Mean nearest-neighbour distance, maximum zone-centre phonon frequency without LO shift, density and minimum optical phonon frequency of crystals that contain cobalt

The table lists the mean nearest-neighbour distance, maximum zone-centre phonon frequency without LO shift, density and minimum optical phonon frequency of 9 crystals that contain cobalt, calculated with LDA in SIESTA.

```
crystal         structure  mean nearest-neighbour distance (Å)  max. phonon at Γ, no LO shift (cm⁻¹)  density (g/cm³)  min. optical phonon at Γ (cm⁻¹)
ZrCoBi       half-Heusler                                2.643                                228.31            10.49                              186
Hf4CoIr3Sb4         P-43m                                2.626                                236.65            13.06                               94
TaCo2Cu            P4/mmm                                2.492                                287.92            13.03                              154
Al4Co2PtRu           Cmmm                                2.489                                447.37             8.90                              120
Co2RhRu              P3m1                                2.447                                317.45            11.35                              130
Al4CoRh            P4/mmm                                2.442                                418.50             4.90                              147
CoSi                P2_13                                2.286                                452.33             6.98                              208
Co2P         antifluorite                                2.191                                443.77             7.63                              322
CoPdO2               R-3m                                1.894                                708.23             8.36                              161
```

A larger mean nearest-neighbour distance tends to go with a higher density. The tendency fails for Al4CoRh compared with CoPdO2: mean nearest-neighbour distance 2.442 Å against 1.894 Å, yet density 4.90 g/cm³ against 8.36 g/cm³, so its density is lower despite its larger mean nearest-neighbour distance. ZrCoBi is also an exception: its mean nearest-neighbour distance is larger than that of TaCo2Cu (2.643 Å against 2.492 Å), yet its density, 10.49 g/cm³, is lower than the 13.03 g/cm³ of TaCo2Cu.